## Calculated maximum atomic spin moments: crystals that contain silver

Calculations with PBEsol in Quantum ESPRESSO 7.5 gave maximum atomic spin moments for 9 crystals that contain silver. The table collects the results. The mean atomic mass is taken from the formula, not from the calculations.

| crystal | mean atomic mass (u) | max. spin moment of an atom (μB) |
|---|---|---|
| Rb2MnAgF6 (Fm-3m) | 44.8 | 3.334 |
| HfCrAgS4 (P2/m) | 66.7 | 2.608 |
| CoAg2 (CdI2 type) | 91.6 | 1.836 |
| Co2CuAg3 (P2/m) | 84.2 | 1.794 |
| CoCuAg2 (Ama2) | 84.6 | 1.668 |
| Co2AgSn (F-43m) | 86.1 | 1.644 |
| Co2AgIr (Pmmm) | 104.5 | 1.621 |
| NaVAgF6 (F-43m) | 32.9 | 0.781 |
| Ni3Ag2SbO8 (R-3m) | 45.8 | 0.756 |

No clear link between the maximum atomic spin moment and the mean atomic mass appears in these data. The maximum atomic spin moment is largest for Rb2MnAgF6 (3.334 μB). It is smallest for Ni3Ag2SbO8 (0.756 μB).